# Computed surface energy and mean nearest-neighbour distance for films with (110) faces that contain sulfur

The table below lists the surface energy and mean nearest-neighbour distance of 11 films with (110) faces that contain sulfur, all calculated with PET-OMAD-S in UPET.

```
crystal         crystal structure    film  surface energy (J/m²)  mean nearest-neighbour distance (Å)
CaS(110)                rock salt  10.0 Å                   1.01                                 2.75
Pb3SeS2(110)               I4/mmm  12.2 Å                   0.20                                 2.77
SnSeS(110)                   Imma  10.6 Å                   0.33                                 2.57
CuBS2(110)                  I-42d   3.6 Å                   0.31                                 1.92
YPbPS(110)                 P4/mmm   5.7 Å                   0.46                                 2.72
GeS2(110)                   I-42d   9.8 Å                   0.57                                 2.17
Li3PSe2S2(110)               Fmm2   8.7 Å                   0.30                                 2.23
Cd2SeS(110)                P4/mmm  11.0 Å                   0.28                                 2.69
MgSnS2(110)                P4/mmm   5.6 Å                   0.22                                 2.53
Pb2SeS(110)                  P4mm   9.2 Å                   0.28                                 2.84
Pb5Se3S2(110)                C2/m  16.4 Å                   0.41                                 2.84
```

There is no obvious link between mean nearest-neighbour distance and surface energy among these crystals. CaS(110) and YPbPS(110) have nearly the same mean nearest-neighbour distance (2.75 Å and 2.72 Å), but their surface energy differs clearly: 1.01 J/m² against 0.46 J/m².